# The electron affinity, mean nearest-neighbour distance, band gap and ionisation energy of films that contain oxygen

The values in the table come from r2SCAN calculations in the unnamed plane-wave code and give the electron affinity, mean nearest-neighbour distance, band gap and ionisation energy of 9 films that contain oxygen.

```
crystal         crystal structure    film  electron affinity (eV)  mean nearest-neighbour distance (Å)  band gap (eV)  ionisation energy (eV)
AlGaO3(010)                    Cc   5.6 Å                    3.60                               1.7136           3.75                    7.35
HfSiO4(110)              I4_1/amd   7.0 Å                    3.31                               1.7151           4.87                    8.18
Al3GaO6(11-20)                R-3   4.9 Å                    3.55                               1.7751           4.11                    7.66
GaCuO2(11-20)                R-3m   4.5 Å                    3.86                               1.8373           0.87                    4.72
LaTaO4(010)                  C2/c  17.1 Å                    2.75                               1.9645           4.39                    7.14
SrCaTi2O6(100)              I-42m   8.1 Å                    3.54                               1.9840           2.85                    6.39
Zr3HfO8(010)                 Immm  10.4 Å                    4.15                               2.0233           3.04                    7.19
ThSO(100)                  P4/nmm   7.9 Å                    2.59                               2.4830           2.60                    5.18
Cs2O(11-20)                  R-3m   6.2 Å                    1.19                               2.6416           1.12                    2.31
```

On the whole, the ionisation energy rises with the band gap, with some exceptions. The tendency does not hold for LaTaO4(010) and AlGaO3(010). With 4.39 eV against 3.75 eV, LaTaO4(010) has the larger band gap, yet its ionisation energy is lower: 7.14 eV against 7.35 eV.